The minimum optical phonon frequency, lattice parameter c and Debye temperature of crystals of the NiAs type that contain arsenic

This table collects the minimum optical phonon frequency, lattice parameter c and Debye temperature of 6 crystals of the NiAs type that contain arsenic. Each value was calculated in UPET 0.3.1 with PET-OMAD-S.

```
crystal,min. optical phonon at Γ (cm⁻¹),c (Å),elastic Debye temperature (K)
NiAs,131,4.96,323.11
NbAs,168,6.91,423.81
VAs,189,6.52,499.18
TiAs,181,6.24,391.67
GaAs,88,6.28,170.86
InAs,73,6.83,177.77
```

The minimum optical phonon frequency ranges from 73 cm⁻¹ for InAs to 189 cm⁻¹ for VAs. A crystal with a higher Debye temperature usually also has a higher minimum optical phonon frequency, with some exceptions. One counterexample is NbAs, whose Debye temperature of 423.81 K is higher than that of TiAs (391.67 K). Its minimum optical phonon frequency of 168 cm⁻¹ is nevertheless lower than the 181 cm⁻¹ found for TiAs.